**Results for crystals that contain iron: density and volume per atom**

For 6 crystals that contain iron, the table gives the density and volume per atom. These are calculated values, obtained with BLYP+D3(BJ) in VASP. The mean atomic mass is included for reference and follows from the formula, not from any calculation.

| crystal | structure | density (g/cm³) | mean atomic mass (u) | volume per atom (Å³) |
|---|---|---|---|---|
| FeI2 | CdI2 type | 5.75 | 103.21 | 29.8 |
| FePt | P4/mmm | 15.12 | 125.46 | 13.8 |
| Fe2Ge | P6_3/mmc | 8.52 | 61.44 | 12.0 |
| Fe3W | Cu3Au type | 12.56 | 87.84 | 11.6 |
| AlFe | CsCl type | 6.08 | 41.41 | 11.3 |
| FeNi | P4/mmm | 8.68 | 57.27 | 11.0 |

If you sort the crystals by mean atomic mass, the volume per atom mostly increases along with it, though a few crystals break the pattern. Compare FePt and FeI2. The mean atomic mass is higher for FePt (125.46 u against 103.21 u), but the volume per atom of FePt is smaller (13.8 Å³ against 29.8 Å³), contrary to the trend. In this table, FeI2 has the largest volume per atom, at 29.8 Å³, and FeNi the smallest, at 11.0 Å³.